# Calculated defect formation energy and density of states near the Fermi level of point defects in crystals that contain tellurium

This table gives calculated values, not measured ones: the defect formation energy and density of states near the Fermi level of 14 point defects in crystals that contain tellurium, obtained with r2SCAN+D3(BJ) in VASP.

| crystal | crystal structure | defect | defect formation energy (eV) | DOS within 0.4 eV of the Fermi level (states/eV per atom) |
|---|---|---|---|---|
| ZrHfTe2Se2 | P3m1 | Hf vacancy, cell of 23 atoms | 5.232 | 0.202 |
| Ta2W2TeS7 | P3m1 | S vacancy (site 5 of 7), cell of 35 atoms | 3.063 | 0.294 |
| Sb8Te3 | R-3m | N interstitial, cell of 34 atoms | 2.303 | 0.214 |
| NbMoTeSe3 | P3m1 | Mo vacancy, cell of 23 atoms | 5.317 | 0.761 |
| BiSb3Te6 | Cm | Sb vacancy (site 3 of 3), cell of 29 atoms | 1.197 | 0.201 |
| CuTe | Pmmn | Cu vacancy, cell of 31 atoms | 0.246 | 0.404 |
| TiTe2 | CdI2 type | Ti vacancy, cell of 26 atoms | 1.424 | 0.433 |
| Zr3TiTe7Se | P3m1 | Se-on-Te antisite (site 7 of 7), cell of 36 atoms | -0.454 | 0.380 |
| HfSnTe2Se2 | Pm | Se vacancy (next to 1 Hf and 2 Sn), cell of 23 atoms | 1.769 | 0.267 |
| Hf2TeSe2S | Pm | S-on-Te antisite, cell of 24 atoms | -1.339 | 0.029 |
| MoTe2 | P2_1/m | C interstitial, cell of 25 atoms | 2.304 | 0.295 |
| HfTaTeSe3 | Pm | Te-on-Se antisite (site 4 of 6), cell of 24 atoms | 0.927 | 0.401 |
| Pt5Te2Se8 | P-3m1 | Pt vacancy (site 2 of 3), cell of 44 atoms | 2.170 | 0.248 |
| SnTe2 | CdI2 type | Sn-on-Te antisite, cell of 27 atoms | 0.839 | 0.523 |

The Mo vacancy in NbMoTeSe3 has the highest defect formation energy in the table, at 5.317 eV, and the S-on-Te antisite in Hf2TeSe2S the lowest, at -1.339 eV. We find no clear link between the defect formation energy and the density of states near the Fermi level in this set.

The defects are neutral, and their energies refer to atoms exchanged with the pure elements.